Data set: minimum direct gap, surface energy and electron affinity of films with (11-20) faces that contain arsenic

Here we report the minimum direct gap, surface energy and electron affinity for 12 films with (11-20) faces that contain arsenic, all calculated with r2SCAN using VASP.

| crystal | crystal structure | film | minimum direct gap (eV) | surface energy (J/m²) | electron affinity (eV) |
|---|---|---|---|---|---|
| Al3As2P(11-20) | P3m1 | 4.0 Å | 2.6 | 0.7 | 3.621 |
| In5Sb2AsP2(11-20) | R3m | 4.4 Å | 1.9 | 0.4 | 3.557 |
| Al2GaAsP2(11-20) | P3m1 | 7.8 Å | 1.8 | 0.9 | 4.168 |
| Al5As3P2(11-20) | R3m | 7.9 Å | 1.8 | 0.9 | 4.197 |
| GaAs(11-20) | wurtzite | 10.2 Å | 1.7 | 0.6 | 3.787 |
| Ga2BSbAs2(11-20) | P3m1 | 7.8 Å | 1.3 | 0.7 | 4.169 |
| AlGaSbAs(11-20) | P3m1 | 6.3 Å | 1.1 | 0.6 | 4.606 |
| Al3AsPN(11-20) | P3m1 | 5.5 Å | 1.0 | 0.7 | 4.457 |
| In3AsPN(11-20) | P3m1 | 7.9 Å | 0.9 | 0.4 | 4.459 |
| BaHfAs2(11-20) | R-3m | 8.0 Å | 0.5 | 0.7 | 2.939 |
| CsCd4As3(11-20) | R-3m | 11.2 Å | 0.2 | 0.4 | 3.806 |
| SrAgAs(11-20) | P6_3/mmc | 6.7 Å | 0.1 | 0.9 | 3.935 |

BaHfAs2(11-20) shows the smallest electron affinity (2.939 eV), while AlGaSbAs(11-20) shows the largest (4.606 eV). Knowing the electron affinity of a crystal here tells little about its minimum direct gap. GaAs(11-20) and CsCd4As3(11-20) match closely in electron affinity (3.787 eV against 3.806 eV) and still differ clearly in minimum direct gap (1.7 eV against 0.2 eV).